### Formation energy, density of states near the Fermi level and density across crystals of four elements

This table lists the formation energy, density of states near the Fermi level and density of 8 crystals of four elements. We calculate all values with r2SCAN in the unnamed plane-wave code.

| crystal | formation energy (eV/atom) | DOS within 0.2 eV of the Fermi level (states/eV per atom) | density (g/cm³) |
|---|---|---|---|
| Ge2SnPb2C (I-4m2) | 0.6599 | 0.2 | 7.272 |
| TaGeSnC (Pmm2) | 0.5404 | 0.5 | 8.174 |
| HfTa2Nb2Si5 (R3m) | -0.2359 | 0.4 | 8.295 |
| TiRuWC (P-6m2) | -0.4034 | 0.5 | 11.337 |
| AlGaCuSe4 (I-4) | -0.6336 | 0.8 | 4.820 |
| YPt2PbP (P4/nmm) | -0.7191 | 0.4 | 11.732 |
| KCuSbO3 (Imm2) | -0.9420 | 0.2 | 5.395 |
| HfTi2MoN4 (Pmm2) | -1.4792 | 0.5 | 8.734 |

Knowing the formation energy of a crystal here tells little about its density. HfTi2MoN4 shows the lowest formation energy (-1.4792 eV/atom), while Ge2SnPb2C shows the highest (0.6599 eV/atom). For the 3 crystals that contain carbon, the formation energy averages 0.2656 eV/atom, compared with -0.8020 eV/atom for the rest.